Point defects in crystals that contain nitrogen: outward shift of the neighbours and maximum gap near the Fermi level

Listed below are 17 point defects in crystals that contain nitrogen with their outward shift of the neighbours and maximum gap near the Fermi level, as obtained from r2SCAN calculations in VASP.

| crystal | crystal structure | defect | mean outward shift of neighbours (Å) | max. gap near the Fermi level (eV) |
|---|---|---|---|---|
| AlGaIn6N8 | P3m1 | N vacancy (site 3 of 4), cell of 31 atoms | 0.0 | 1.30 |
| ScInN2 | Pmm2 | In-on-Sc antisite (site 3 of 3), cell of 24 atoms | 0.0 | 1.83 |
| SiGe5N8 | R-3m | N vacancy (next to 4 Ge), cell of 27 atoms | 0.0 | 0.90 |
| ScAl3N4 | Pm-3m | Al-on-Sc antisite, cell of 32 atoms | −0.1 | 2.99 |
| Si3Ge3N8 | P-6 | Si-on-Ge antisite, cell of 28 atoms | −0.1 | 3.84 |
| Sc4InN5 | R-3m | N vacancy (site 1 of 3), cell of 29 atoms | 0.1 | 0.64 |
| YSc2In2N5 | R3m | N vacancy (site 5 of 5), cell of 29 atoms | 0.1 | 1.04 |
| ScAl3Ga4N8 | Pm | N vacancy (site 1 of 8), cell of 31 atoms | −0.1 | 1.01 |
| ZrHfN2O | Cm | Hf vacancy (site 1 of 3), cell of 29 atoms | 0.2 | 1.38 |
| YSc2AlN4 | P2/m | Al vacancy, cell of 31 atoms | 0.2 | 0.98 |
| Al2InB5N8 | I-4m2 | In-on-Al antisite, cell of 32 atoms | 0.2 | 3.15 |
| Sc4AlN5 | C2/m | N vacancy (next to 2 Al and 4 Sc), cell of 29 atoms | 0.1 | 0.62 |
| Sc2Al2InN5 | R-3m | In vacancy, cell of 39 atoms | 0.1 | 1.98 |
| GaAlN2 | R3m | N vacancy (next to 3 Al and 1 Ga), cell of 27 atoms | 0.0 | 2.54 |
| Si2GeN4 | P2_1/m | N vacancy (site 2 of 4), cell of 27 atoms | −0.1 | 1.12 |
| Al2Ga3InN6 | P3m1 | N vacancy (site 4 of 6), cell of 35 atoms | 0.0 | 1.53 |
| Si5GeN8 | Pm | Si vacancy (site 4 of 5), cell of 27 atoms | 0.1 | 2.85 |

The maximum gap near the Fermi level is largest for the Si-on-Ge antisite in Si3Ge3N8 (3.84 eV) and smallest for the N vacancy in Sc4AlN5 (0.62 eV). A relation between maximum gap near the Fermi level and outward shift of the neighbours cannot be made out from these values.